For 7 crystals of space group P-4m2, the density, minimum direct gap and volume per atom were calculated in VASP with SCAN, and the table collects the results. Unlike the other columns, the mean atomic mass was fixed by the formula alone.

```
crystal     density (g/cm³)  minimum direct gap (eV)  mean atomic mass (u)  volume per atom (Å³)
AlGaIn2As4             5.13                     0.58                    78                  25.3
AlGaIn2P4              4.11                     1.70                    56                  22.7
HfTiO4                 7.78                     2.84                    48                  10.3
ScGaN2                 4.58                     3.10                    36                  12.9
Si7Ge                  2.76                     0.91                    34                  20.3
MgZnO2                 4.30                     2.46                    30                  11.7
AlB3N4                 3.48                     4.01                    14                   6.9
```

A larger volume per atom tended to go with a smaller minimum direct gap. One exception was AlGaIn2P4: its volume per atom was larger than that of Si7Ge (22.7 Å³ against 20.3 Å³), yet its minimum direct gap was larger (1.70 eV against 0.91 eV). For minimum direct gap, the extremes were AlB3N4 at 4.01 eV and AlGaIn2As4 at 0.58 eV.